Crystals of space group P-1: band gap, effective hole mass and mean nearest-neighbour distance

This table gives the band gap, effective hole mass and mean nearest-neighbour distance of 6 crystals of space group P-1. The figures were calculated, using rev-vdW-DF2 within VASP.

| crystal | band gap (eV) | hole mass (mₑ) | mean nearest-neighbour distance (Å) |
|---|---|---|---|
| PbC2O4 | 2.7 | 1.47 | 1.440 |
| Al2Ge4O11 | 2.1 | 3.22 | 1.752 |
| Sn3Se2S4 | 0.8 | 0.70 | 2.620 |
| Bi6Te3Se4S2 | 0.7 | 0.26 | 2.895 |
| Ge3SnSe4 | 0.7 | 0.33 | 2.618 |
| Bi4Sb2Te3Se4S2 | 0.6 | 0.28 | 2.836 |

The effective hole mass and the band gap tend to rise together: a larger effective hole mass mostly goes with a larger band gap. The trend does not hold for Al2Ge4O11 and PbC2O4. Although the effective hole mass of Al2Ge4O11 is larger (3.22 mₑ against 1.47 mₑ), its band gap of 2.1 eV is smaller than the 2.7 eV of PbC2O4. The band gap ranges from 0.6 eV for Bi4Sb2Te3Se4S2 up to 2.7 eV for PbC2O4.